Lattice parameter a and density across crystals of the Cu3Au type

10 crystals of the Cu3Au type listed. Their lattice parameter a and density were calculated with MEAM, run in LAMMPS.

| crystal | a (Å) | density (g/cm³) |
|---|---|---|
| NiPd3 | 3.825 | 11.2 |
| FePt3 | 3.844 | 18.7 |
| FePd3 | 3.847 | 10.9 |
| FeCo3 | 3.566 | 8.5 |
| CoPd3 | 3.791 | 11.5 |
| Fe3Ni | 3.608 | 8.0 |
| FeNi3 | 3.554 | 8.6 |
| Co3Cu | 3.571 | 8.8 |
| AlNi3 | 3.570 | 7.4 |
| Cu3Pd | 3.639 | 10.2 |

- Crystals with a higher density mostly have a larger lattice parameter a too. Not without exceptions.
- Compare CoPd3 and FePd3. CoPd3 has the higher density, 11.5 g/cm³ against 10.9 g/cm³. But its lattice parameter a is smaller, 3.791 Å against 3.847 Å.
- Same for FeNi3 and Fe3Ni. FeNi3 has the higher density, 8.6 g/cm³ against 8.0 g/cm³. Its lattice parameter a of 3.554 Å is still smaller than the 3.608 Å of Fe3Ni.
- FePt3 has the highest density in the table, 18.7 g/cm³. AlNi3 has the lowest, 7.4 g/cm³.
- Density along one group of the periodic table: FeNi3 8.6 g/cm³, FePd3 10.9 g/cm³, FePt3 18.7 g/cm³. Steady rise.